**Films with (0001) faces and their band gap and electron affinity**

Here we look at 16 films with (0001) faces. For each one, PBEsol calculations in VASP 6.6.1 gave the band gap and electron affinity shown in the table.

| crystal | crystal structure | film | band gap (eV) | electron affinity (eV) |
|---|---|---|---|---|
| SiO2(0001) | P3_221 | 7.3 Å | 3.59 | 4.92 |
| GeO2(0001) | P3_121 | 9.5 Å | 3.51 | 4.75 |
| Lu2O3(0001) | P-3m1 | 5.7 Å | 3.27 | 3.17 |
| Y3ScO6(0001) | – | 10 Å, Sc at the surface | 3.23 | 1.77 |
| MgSnO3(0001) | R-3 | 9.4 Å | 3.04 | 3.11 |
| GdCl3(0001) | P6_3/m | 6.1 Å | 1.63 | 5.32 |
| SnO2(0001) | P3_121 | 12.5 Å | 1.51 | 5.79 |
| CaMg2Sb2(0001) | P-3m1 | 14.9 Å | 1.11 | 2.80 |
| AlCoO3(0001) | R-3 | 17.1 Å | 0.67 | 5.23 |
| Sn(0001) | P6_3/mmc | 3.8 Å, H-capped | 0.65 | 4.26 |
| Si(0001) | P6_3/mmc | 12.6 Å, H-capped | 0.60 | 3.90 |
| Sr3AlN3(0001) | P6_3/m | 13.3 Å | 0.56 | 2.87 |
| Ba3GaN3(0001) | P6_3/m | 14.2 Å | 0.52 | 2.36 |
| RbSn3(0001) | P6_3/mmc | 5.4 Å | 0.51 | 2.96 |
| Te(0001) | P3_221 | 6.0 Å | 0.51 | 4.90 |
| Ge(0001) | P6_3/mmc | 13.1 Å, H-capped | 0.19 | 4.12 |

Among these crystals, Y3ScO6(0001) has the smallest electron affinity (1.77 eV) and SnO2(0001) the largest (5.79 eV). Compare the band gap and electron affinity columns: no clear pattern links them.